**Computed mean nearest-neighbour distance, minimum direct gap and effective hole mass for crystals that contain fluorine**

We calculated the mean nearest-neighbour distance, minimum direct gap and effective hole mass of 12 crystals that contain fluorine with r2SCAN+D3(BJ), using VASP 6.6.1. The results are given in the table.

| crystal | mean nearest-neighbour distance (Å) | minimum direct gap (eV) | hole mass (mₑ) |
|---|---|---|---|
| MgAg2F12 (P-4m2) | 1.93 | 1.04 | 4.4 |
| Cs2CdCl2F2 (P4/mmm) | 2.63 | 4.50 | 1.2 |
| La2SeCl2F2 (R-3m) | 2.68 | 3.07 | 1.0 |
| BaCuSeF (P4/nmm) | 2.57 | 1.73 | 0.8 |
| CaPbF4 (P4/nmm) | 2.28 | 4.71 | 2.5 |
| PHF2 (P2_12_12_1) | 1.51 | 3.44 | 1.2 |
| BaCuTeF (P4/nmm) | 2.65 | 1.21 | 0.6 |
| BaCuSF (P4/nmm) | 2.51 | 1.87 | 1.0 |
| K2CdBr2F2 (P4/mmm) | 2.57 | 4.08 | 1.0 |
| SnF4 (I4/mmm) | 1.95 | 4.26 | 3.1 |
| K2CdCl2F2 (P4/mmm) | 2.53 | 4.79 | 1.2 |
| MgCu2F12 (P-4m2) | 1.81 | 0.49 | 1.9 |

The largest mean nearest-neighbour distance in the table is that of La2SeCl2F2, 2.68 Å. The smallest is that of PHF2, 1.51 Å. The mean nearest-neighbour distance tends to fall as the effective hole mass rises.

An exception is Cs2CdCl2F2. Its effective hole mass is larger than that of BaCuSF (1.2 mₑ against 1.0 mₑ), but its mean nearest-neighbour distance is larger: 2.63 Å against 2.51 Å. Down the group, the mean nearest-neighbour distance rises at each step: BaCuSF 2.51 Å, BaCuSeF 2.57 Å, BaCuTeF 2.65 Å. The calculations say nothing about whether each of these crystals can be made. Some are known only on paper.